The data set covers 7 crystals of space group Fmm2. Their lattice parameter c and volume per atom are computed values, from vdW-DF-C09 calculations run in SIESTA. Mean atomic masses are included for reference and are derived from the formulae, not from the calculations.

| crystal | mean atomic mass (u) | c (Å) | volume per atom (Å³) |
|---|---|---|---|
| Al3Cu2Ag | 53 | 8.5045 | 14.8 |
| Cd3Sn5O8 | 66 | 8.8892 | 17.2 |
| Al3Cu2Ir | 67 | 8.5926 | 13.8 |
| Cd3Sn5S8 | 74 | 7.5301 | 23.5 |
| Ga2In2TeSe3 | 92 | 11.3222 | 26.3 |
| Cd3Sn5Se8 | 98 | 7.7743 | 26.7 |
| Pb2Se3S | 114 | 9.0240 | 26.2 |

The largest lattice parameter c in the table belongs to Ga2In2TeSe3 (11.3222 Å), and the smallest to Cd3Sn5S8 (7.5301 Å). Within this table, mean atomic mass and lattice parameter c show no clear relationship. Of the crystals in the table, 3 contain cadmium. Their mean lattice parameter c is 8.0645 Å, whereas the others average 9.3608 Å.